Here are the calculated band gaps of 6 crystals of space group P4/mmm that contain hydrogen. Method: revTPSS, run in VASP. The relaxed structures come from PBEsol. The mean atomic mass was not computed. It is taken from each formula.

```
crystal    mean atomic mass (u)  band gap (eV)
InH2F                      34.0           0.00
YH2F                       27.5           3.11
LaH2F                      40.0           2.67
Tl4NiPtH4                 107.5           0.00
ScH2F                      16.5           2.77
HfTeH2                     77.0           0.00
```

Replacing one element by the next in its group does not move the band gap in one direction (ScH2F 2.77 eV, YH2F 3.11 eV, LaH2F 2.67 eV). The band gap and the mean atomic mass mostly run against each other: a larger band gap usually means a lower mean atomic mass. The trend fails for YH2F and ScH2F. YH2F has the larger band gap of the two, 3.11 eV against 2.77 eV. Still, its mean atomic mass is higher, at 27.5 u against 16.5 u.